This section looks at 13 point defects in crystals that contain gallium. For each of them, the change in volume per atom and distance to the site's neighbours were calculated with LDA, using CP2K 2026.2.

| crystal | crystal structure | defect | change in volume (%) | mean distance to neighbours (Å) |
|---|---|---|---|---|
| GaInTe2 | P3m1 | 16.7% Br | -3.5 | 2.94 |
| AlGa4Sb5 | Imm2 | 25% Ge | 2.1 | 2.69 |
| AlGa2SbAs2 | P3m1 | Sn-doped, cell of 24 atoms | 2.7 | 2.69 |
| Ga2TeSe | R3m | 25% Bi, −1.2% biaxial strain in the (0001) plane | -0.5 | 2.67 |
| GaInSbP | Pmm2 | 25% Ge | -3.3 | 2.51 |
| Al3GaP4 | P-43m | Hg-doped, cell of 32 atoms | 1.1 | 2.49 |
| Al3Ga2As3P2 | Cm | 12.5% S | -0.2 | 2.42 |
| Ga4As3P | R3m | 25% Zn | -1.1 | 2.41 |
| AlGa4P5 | R3m | As-doped, cell of 30 atoms | 0.7 | 2.41 |
| Ga3SbP2 | P3m1 | 16.7% Zn | -1.2 | 2.36 |
| Al2GaBP4 | Pmm2 | Si-doped, cell of 32 atoms | 2.3 | 2.32 |
| AlGa2In3N6 | P3m1 | O-doped, cell of 48 atoms | 0.3 | 2.11 |
| Al5GaN6 | Cm | 8.33% C | 1.3 | 1.94 |

The largest distance to the site's neighbours is found for GaInTe2 with 16.7% Br and the smallest for Al5GaN6 with 8.33% C, with values of 2.94 Å and 1.94 Å. In this table, there is no clear relation between the change in volume per atom and the distance to the site's neighbours.